**Computed density, formation energy and volume per atom of crystals of space group Pnma**

For 14 crystals of space group Pnma, the table gives the density, formation energy and volume per atom calculated with rev-vdW-DF2 in VASP 6.6.1. No calculation is involved in the mean atomic mass, which is taken from the formula.

```json
[
  {"crystal": "ScHO2", "mean atomic mass (u)": 19.49, "density (g/cm³)": 3.3, "formation energy (eV/atom)": -2.7761, "volume per atom (Å³)": 9.887},
  {"crystal": "SnCl2", "mean atomic mass (u)": 63.20, "density (g/cm³)": 4.1, "formation energy (eV/atom)": -1.1928, "volume per atom (Å³)": 25.884},
  {"crystal": "MnSeO4", "mean atomic mass (u)": 32.98, "density (g/cm³)": 4.1, "formation energy (eV/atom)": -1.0058, "volume per atom (Å³)": 13.403},
  {"crystal": "GeS", "mean atomic mass (u)": 52.34, "density (g/cm³)": 4.2, "formation energy (eV/atom)": -0.3976, "volume per atom (Å³)": 20.812},
  {"crystal": "SnSO4", "mean atomic mass (u)": 35.79, "density (g/cm³)": 4.3, "formation energy (eV/atom)": -1.5335, "volume per atom (Å³)": 13.688},
  {"crystal": "MnOF", "mean atomic mass (u)": 29.98, "density (g/cm³)": 4.4, "formation energy (eV/atom)": -2.0482, "volume per atom (Å³)": 11.362},
  {"crystal": "SnBr2", "mean atomic mass (u)": 92.84, "density (g/cm³)": 5.1, "formation energy (eV/atom)": -1.0304, "volume per atom (Å³)": 30.464},
  {"crystal": "SnI2", "mean atomic mass (u)": 124.17, "density (g/cm³)": 5.2, "formation energy (eV/atom)": -0.7990, "volume per atom (Å³)": 39.627},
  {"crystal": "GeSe", "mean atomic mass (u)": 75.80, "density (g/cm³)": 5.3, "formation energy (eV/atom)": -0.2470, "volume per atom (Å³)": 23.590},
  {"crystal": "GeSnO2", "mean atomic mass (u)": 55.83, "density (g/cm³)": 5.6, "formation energy (eV/atom)": -1.3413, "volume per atom (Å³)": 16.554},
  {"crystal": "GeTe", "mean atomic mass (u)": 100.11, "density (g/cm³)": 6.1, "formation energy (eV/atom)": -0.0914, "volume per atom (Å³)": 27.033},
  {"crystal": "Lu2S3", "mean atomic mass (u)": 89.22, "density (g/cm³)": 7.4, "formation energy (eV/atom)": -2.1640, "volume per atom (Å³)": 20.049},
  {"crystal": "PbF2", "mean atomic mass (u)": 81.73, "density (g/cm³)": 8.5, "formation energy (eV/atom)": -2.4739, "volume per atom (Å³)": 16.014},
  {"crystal": "WTeSe", "mean atomic mass (u)": 130.14, "density (g/cm³)": 9.2, "formation energy (eV/atom)": -0.2843, "volume per atom (Å³)": 23.380}
]
```

Formation energy and volume per atom tend to rise together here: a larger volume per atom mostly comes with a higher formation energy. One exception is SnBr2: its volume per atom is larger than that of WTeSe (30.464 Å³ against 23.380 Å³), yet its formation energy is lower (−1.0304 eV/atom against −0.2843 eV/atom).